# Calculation record: density of states near the Fermi level and Fermi velocity of crystals of two elements

For 15 crystals of two elements, the density of states near the Fermi level and Fermi velocity were calculated with r2SCAN+rVV10, using VASP, and are listed below. All calculations start from structures relaxed earlier with PBE. The mean atomic mass is taken from the formula, not calculated.

| crystal | DOS within 0.2 eV of the Fermi level (states/eV per atom) | mean atomic mass (u) | mean Fermi velocity (×10⁵ m/s) |
|---|---|---|---|
| V2Cl (C222) | 0.91 | 45.8 | 2.52 |
| TiSn (P-3m1) | 0.79 | 83.3 | 3.08 |
| MnPt3 (Cu3Au type) | 0.72 | 160.0 | 4.53 |
| TaCu (R-3m) | 0.72 | 122.2 | 5.47 |
| Ni3Sn (Fm-3m) | 0.70 | 73.7 | 4.74 |
| YAl3 (Fm-3m) | 0.55 | 42.5 | 7.77 |
| CoCu (NiAs type) | 0.51 | 61.2 | 5.35 |
| CrSb (NiAs type) | 0.42 | 86.9 | 5.04 |
| Fe3Co (Fm-3m) | 0.40 | 56.6 | 5.49 |
| SiSn (I-4m2) | 0.38 | 73.4 | 12.83 |
| Mg3In (Cu3Au type) | 0.37 | 46.9 | 10.86 |
| TaPd3 (I4/mmm) | 0.35 | 125.1 | 5.50 |
| SiGe (I-4m2) | 0.35 | 50.4 | 13.68 |
| FeCo (CsCl type) | 0.33 | 57.4 | 6.85 |
| AlAg3 (Cu3Au type) | 0.29 | 87.6 | 12.46 |

- In most cases, a higher Fermi velocity goes with a lower density of states near the Fermi level.
- SiSn and FeCo depart from this tendency. The Fermi velocity of SiSn is higher (12.83 ×10⁵ m/s against 6.85 ×10⁵ m/s), but its density of states near the Fermi level is higher (0.38 states/eV per atom against 0.33 states/eV per atom).
- The density of states near the Fermi level is highest for V2Cl, at 0.91 states/eV per atom, and lowest for AlAg3, at 0.29 states/eV per atom.